# Densities of states near the Fermi level of crystals that contain silver: calculated values

Calculations with MS2 in GPAW gave the densities of states near the Fermi level for 11 crystals that contain silver, which are tabulated below. The geometries were taken from an earlier relaxation with PBEsol. Values of the mean atomic mass were taken from the formula of each crystal rather than from the calculations.

```
crystal,mean atomic mass (u),DOS within 0.2 eV of the Fermi level (states/eV per atom)
AlCuAg (P3m1),66,0.301
GaCuAg (I4mm),80,0.236
Cu3Ag3Sn2 (Pmm2),94,0.268
CuAgSn (I4mm),97,0.280
CuAgPdSn (Pmn2_1),99,0.357
Cu2AgPt (P4/mmm),108,0.286
Cu2AgAu (P4/mmm),108,0.259
CdAgSb (half-Heusler),114,0.295
CuAgAu (I4mm),123,0.295
Cu2Ag2Au3Sn2 (P3m1),130,0.254
Ta6AgAu (Pm-3),174,1.389
```

Among these crystals, the density of states near the Fermi level was highest for Ta6AgAu, with 1.389 states/eV per atom, and lowest for GaCuAg, with 0.236 states/eV per atom. Within this set of crystals, the mean atomic mass showed no clear dependence on the density of states near the Fermi level.